**Band gap and density for a set of crystals of space group Cmmm**

The table lists band gap and density for 8 crystals of space group Cmmm, calculated with r2SCAN+D3(BJ) in GPAW. The mean atomic mass is taken from the formula, not computed.

| crystal | band gap (eV) | mean atomic mass (u) | density (g/cm³) |
|---|---|---|---|
| AuBiF4 | 0.720 | 80 | 7.08 |
| AuAsF4 | 0.816 | 58 | 5.94 |
| AuPF4 | 0.000 | 51 | 5.50 |
| Li6IBrCl4 | 5.987 | 33 | 2.86 |
| SiC | 0.000 | 20 | 2.32 |
| AuSbF4 | 0.761 | 66 | 6.06 |
| BaS2 | 1.296 | 67 | 3.83 |
| TiCl2F2 | 1.505 | 31 | 2.33 |

In this table, a higher mean atomic mass usually comes with a higher density. Not every pair fits. Although the mean atomic mass of BaS2 is higher than that of AuAsF4 (67 u, 58 u), its density, 3.83 g/cm³, is lower than the 5.94 g/cm³ of AuAsF4. Density is mean atomic mass divided by volume per atom. For BaS2 the heavier atoms are outweighed by a larger volume, 29.127 Å³ compared with 16.210 Å³ for AuAsF4, so BaS2 is less dense. AuBiF4 has the highest density in the table (7.08 g/cm³), and SiC has the lowest density (2.32 g/cm³). The density increases at each step down the group: AuPF4 5.50 g/cm³, AuAsF4 5.94 g/cm³, AuSbF4 6.06 g/cm³, AuBiF4 7.08 g/cm³. Although AuSbF4 and BaS2 almost match in mean atomic mass, at 66 u and 67 u, their densities differ clearly, at 6.06 g/cm³ and 3.83 g/cm³.